### Crystals that contain tungsten: band gaps

We calculate the band gaps of 6 crystals that contain tungsten with LDA, using VASP, and collect the values in the table below. For the structures, we rely on a prior relaxation with r2SCAN+rVV10. The column for mean atomic mass comes from the formula alone and not from the calculations.

```
crystal    structure  mean atomic mass (u)  band gap (eV)
PtWSe2S2        C2/m                   100          0.000
ReWTeS3       P2_1/m                    99          0.000
W2Te3S            Cm                   130          0.702
WMo3Te5S3         Cm                   100          0.464
Ti2WSe6         C2/m                    84          0.000
WS2         P6_3/mmc                    83          0.983
```

The mean atomic mass hardly separates ReWTeS3 (99 u) from WMo3Te5S3 (100 u), yet their band gap does: 0.000 eV against 0.464 eV. In this table, the band gap does not follow the mean atomic mass in any clear way.

The band gaps here come from LDA, which usually underestimates them relative to measurement.